Calculated surface energy and mean nearest-neighbour distance across films with (111) faces

This table covers 10 films with (111) faces. Its columns show the surface energy and mean nearest-neighbour distance. Each value is the result of a calculation with SevenNet-0, done in SevenNet.

| crystal | crystal structure | film | surface energy (J/m²) | mean nearest-neighbour distance (Å) |
|---|---|---|---|---|
| NiSi2(111) | fluorite | 6.3 Å | 0.8 | 2.33 |
| Ru(111) | fcc | 4.4 Å | 2.5 | 2.67 |
| W(111) | bcc | 3.6 Å | 4.8 | 2.36 |
| SrCa3(111) | Cu3Au type | 9.7 Å | 0.2 | 3.93 |
| Cu(111) | fcc | 4.2 Å | 1.3 | 2.55 |
| HfRh3(111) | Cu3Au type | 9.1 Å | 1.8 | 2.69 |
| InAg3(111) | Cu3Au type | 14.7 Å | 0.6 | 2.98 |
| Mg3Pd(111) | Cu3Au type | 7.2 Å | 0.7 | 2.86 |
| LaPd3(111) | Cu3Au type | 7.2 Å | 0.9 | 2.90 |
| LaIn3(111) | Cu3Au type | 8.3 Å | 0.5 | 3.28 |

The mean nearest-neighbour distance ranges from 2.33 Å for NiSi2(111) up to 3.93 Å for SrCa3(111). In most cases, the crystal with the larger mean nearest-neighbour distance has the lower surface energy. Ru(111) and NiSi2(111) go against the trend. The mean nearest-neighbour distance is 2.67 Å for Ru(111) and 2.33 Å for NiSi2(111). But the surface energy is 2.5 J/m² for Ru(111) and 0.8 J/m² for NiSi2(111), so it is higher for Ru(111).